This brief covers 9 crystals of four elements. The minimum direct gap and effective hole mass in the table come from my r2SCAN+rVV10 calculations in VASP. I used structures that had already been relaxed with r2SCAN. The mean atomic mass is not a calculated result. It follows directly from the formula.

```
crystal,structure,minimum direct gap (eV),hole mass (mₑ),mean atomic mass (u)
Ti2SnPb3O9,Cm,3.00,0.7,65.3
Lu3Y3Ta2O14,C2,4.09,1.8,62.6
NaZr2BiO6,R3,3.68,3.4,51.0
Ti3SnPb2O9,P4/mmm,1.61,0.5,54.7
ZrTiPb2O6,R3m,3.12,0.7,64.9
LuYSi2O7,C2/m,5.24,2.6,39.3
TiSnPb2O6,R3m,3.08,0.8,67.7
HfTiPb2O6,P4/mmm,2.02,0.5,73.7
Cd5TeSe2S2,I-4m2,0.87,0.3,91.2
```

As a rule, the minimum direct gap is larger where the effective hole mass is larger, with some exceptions. Compare NaZr2BiO6 with Lu3Y3Ta2O14: NaZr2BiO6 has the larger effective hole mass (3.4 mₑ versus 1.8 mₑ), but a minimum direct gap (3.68 eV) that is smaller than that of Lu3Y3Ta2O14 (4.09 eV). The minimum direct gap is largest for LuYSi2O7 and smallest for Cd5TeSe2S2, at 5.24 eV and 0.87 eV respectively.